Point defects in crystals that contain hafnium compared by change in volume per atom and distance to the site's neighbours

Computed with SevenNet-l3i5 (SevenNet): change in volume per atom and distance to the site's neighbours for 12 point defects in crystals that contain hafnium.

```json
[
  {"crystal": "HfTa3C4", "crystal structure": "Pm-3m", "defect": "P-doped, cell of 32 atoms", "change in volume (%)": 2.57, "mean distance to neighbours (Å)": 2.4322},
  {"crystal": "HfSiO4", "crystal structure": "I4_1/amd", "defect": "P-doped, cell of 36 atoms", "change in volume (%)": 3.60, "mean distance to neighbours (Å)": 2.0461},
  {"crystal": "HfGeSn2N4", "crystal structure": "Cm", "defect": "Sb-doped, cell of 32 atoms", "change in volume (%)": 2.78, "mean distance to neighbours (Å)": 2.1593},
  {"crystal": "ZrHf2Ti2N5", "crystal structure": "Imm2", "defect": "10% C", "change in volume (%)": 0.61, "mean distance to neighbours (Å)": 2.1966},
  {"crystal": "Hf2Ti3N5", "crystal structure": "R-3m", "defect": "16.7% Zr", "change in volume (%)": 2.36, "mean distance to neighbours (Å)": 2.2996},
  {"crystal": "ZrHfN2", "crystal structure": "P4/nmm", "defect": "O-doped, cell of 32 atoms", "change in volume (%)": 0.25, "mean distance to neighbours (Å)": 2.3639},
  {"crystal": "Ba2HfTiO6", "crystal structure": "Fm-3m", "defect": "Zr-doped, cell of 40 atoms", "change in volume (%)": 0.44, "mean distance to neighbours (Å)": 2.1285},
  {"crystal": "Hf5Al2C3", "crystal structure": "R-3m", "defect": "16.7% B", "change in volume (%)": 0.89, "mean distance to neighbours (Å)": 2.3550},
  {"crystal": "HfN", "crystal structure": "rock salt", "defect": "12.5% S", "change in volume (%)": 5.26, "mean distance to neighbours (Å)": 2.4238},
  {"crystal": "HfO2", "crystal structure": "P2_1/c", "defect": "H-doped, cell of 24 atoms", "change in volume (%)": 0.36, "mean distance to neighbours (Å)": 2.1413},
  {"crystal": "HfNi2Si2", "crystal structure": "I4/mmm", "defect": "25% Cu", "change in volume (%)": 1.12, "mean distance to neighbours (Å)": 2.3116},
  {"crystal": "Zr3HfO8", "crystal structure": "Pmm2", "defect": "12.5% F", "change in volume (%)": 1.05, "mean distance to neighbours (Å)": 2.1606}
]
```

HfN with 12.5% S tops the table in change in volume per atom with 5.26 %, while O-doped ZrHfN2 sits at the bottom with 0.25 %. Sorting by the change in volume per atom does not sort the distance to the site's neighbours in any clear way. Split the table: the 3 crystals that contain zirconium average 0.64 % in change in volume per atom, the others 2.15 %.